# Point defects in crystals that contain indium: change in volume per atom and distance to the site's neighbours

Using the unnamed code with PBEsol, we calculated the change in volume per atom and distance to the site's neighbours of 6 point defects in crystals that contain indium. The results are tabulated here.

\begin{tabular}{lrrrr}
\hline
crystal & crystal structure & defect & change in volume (\%) & mean distance to neighbours (Å) \\
\hline
InP & rock salt & Sn-doped, cell of 54 atoms & 1.28 & 2.94 \\
InSb & zinc blende & Co-doped, cell of 32 atoms & -2.75 & 2.48 \\
AlInIr6 & P4/mmm & Co-doped, cell of 32 atoms & -0.67 & 2.75 \\
GaIn2AsP2 & Cm & Hg-doped, cell of 36 atoms & -0.30 & 2.54 \\
LiInSe2 & I4\_1/amd & Sb-doped, cell of 32 atoms & 1.22 & 2.94 \\
In3Ni2 & P-3m1 & Au-doped, cell of 30 atoms & 2.05 & 2.84 \\
\hline
\end{tabular}

Among all entries, Au-doped In3Ni2 has the largest change in volume per atom at 2.05 %, while Co-doped InSb has the smallest at −2.75 %. In general, distance to the site's neighbours and change in volume per atom rise together in this set. For Sb-doped LiInSe2 and Au-doped In3Ni2, the trend is reversed: 2.94 Å against 2.84 Å in distance to the site's neighbours, but 1.22 % against 2.05 % in change in volume per atom, so the change in volume per atom of Sb-doped LiInSe2 is smaller.